Listed below are 9 point defects in crystals that contain titanium with their substitution energy and gap between filled and empty levels, all calculated with r2SCAN in the unnamed code.

<table>
<tr><th>crystal</th><th>crystal structure</th><th>defect</th><th>substitution energy (eV)</th><th>gap between filled and empty levels (eV)</th></tr>
<tr><td>BaSrTi2O6</td><td>R3m</td><td>Ni-doped, cell of 40 atoms</td><td>8.580</td><td>0.755</td></tr>
<tr><td>Hf3TiTe8</td><td>–</td><td>Se-doped, sheet, cell of 36 atoms</td><td>-0.837</td><td>0.000</td></tr>
<tr><td>ZrTiP2Cl2</td><td>–</td><td>Bi-doped, sheet, cell of 36 atoms</td><td>3.002</td><td>0.306</td></tr>
<tr><td>Sr2Ti3O8</td><td>C2/m</td><td>In-doped, cell of 26 atoms</td><td>7.103</td><td>0.900</td></tr>
<tr><td>MgTiNi2Sb2</td><td>I-42d</td><td>Co-doped, cell of 24 atoms</td><td>0.687</td><td>0.000</td></tr>
<tr><td>ThTi2O6</td><td>C2/c</td><td>Mn-doped, cell of 36 atoms</td><td>3.918</td><td>2.905</td></tr>
<tr><td>La2Ti2O7</td><td>Fd-3m</td><td>Sn-doped, cell of 44 atoms</td><td>4.297</td><td>3.405</td></tr>
<tr><td>HfTiSe4</td><td>Pc</td><td>Sb-doped, cell of 24 atoms</td><td>2.010</td><td>0.000</td></tr>
<tr><td>SrTiO3</td><td>I4/mcm</td><td>Y-doped, cell of 40 atoms</td><td>-0.390</td><td>0.000</td></tr>
</table>

Sorting by substitution energy shows a tendency: the higher the substitution energy, the larger the gap between filled and empty levels, with some departures. Ni-doped BaSrTi2O6 and Mn-doped ThTi2O6 run against this tendency: Ni-doped BaSrTi2O6 has the higher substitution energy of the two (8.580 eV against 3.918 eV), yet its gap between filled and empty levels is smaller (0.755 eV against 2.905 eV). The 5 crystals that contain oxygen have a mean gap between filled and empty levels of 1.593 eV, the others one of 0.076 eV.